The table lists the longitudinal speed of sound and bulk modulus of 8 crystals of four elements. All values were calculated with PET-MAD-S 1.6 in UPET 0.3.1.

```
crystal      structure  longitudinal speed of sound (km/s)  bulk modulus (GPa)
Hf2NbC2N          P3m1                               6.301               239.7
Cs4Au4I3Br9       Amm2                               2.006                15.0
Ba2SrPt3Sb3        R32                               3.356                64.7
InAuPtSn          P3m1                               3.224                89.4
W3MoSi7Ge         Pmm2                               6.713               194.9
LiAlGeO4           I-4                               5.817                63.7
Sr2Li2AsP         Pmm2                               4.716                41.8
HfSi3Ge2N8          Cm                               8.770               252.7
```

Sorted by bulk modulus, the table starts with Cs4Au4I3Br9 at 15.0 GPa. It ends with HfSi3Ge2N8 at 252.7 GPa. Crystals with a higher bulk modulus mostly have a higher longitudinal speed of sound as well. An exception appears with InAuPtSn and LiAlGeO4. With 89.4 GPa, InAuPtSn has the higher bulk modulus, while LiAlGeO4 has 63.7 GPa. The longitudinal speed of sound of InAuPtSn, 3.224 km/s, is lower than the 5.817 km/s of LiAlGeO4. The mean bulk modulus is 170.4 GPa for the 3 crystals that contain germanium. For the rest it is 90.1 GPa.